Crystals of space group Imm2 that contain arsenic: band gap, Young's modulus and bulk modulus

This table gives calculated values of the band gap, Young's modulus and bulk modulus for 9 crystals of space group Imm2 that contain arsenic, obtained with PBE in VASP.

| crystal | band gap (eV) | Young's modulus (GPa) | bulk modulus (GPa) |
|---|---|---|---|
| GaIn4As3P2 | 0.00 | 75.2 | 54 |
| Al3SbAs2 | 1.12 | 88.9 | 60 |
| Al2InAs3 | 0.89 | 86.9 | 61 |
| Nb2AsP | 0.00 | 253.5 | 175 |
| Al3Sb2As | 1.01 | 79.8 | 54 |
| B3SbAs2 | 0.85 | 247.6 | 118 |
| Cs3Rb2Ca2As3 | 0.17 | 25.0 | 17 |
| GaIn4As5 | 0.00 | 69.4 | 50 |
| Al2GaAsN2 | 0.00 | 167.5 | 124 |

Knowing the bulk modulus of a crystal in this table does not allow a useful estimate of its band gap. Averaged over the 3 crystals that contain antimony, the band gap is 0.99 eV, compared with 0.18 eV for the rest. Whether every crystal listed here can actually be made is not settled by such calculations, and some are known only on paper.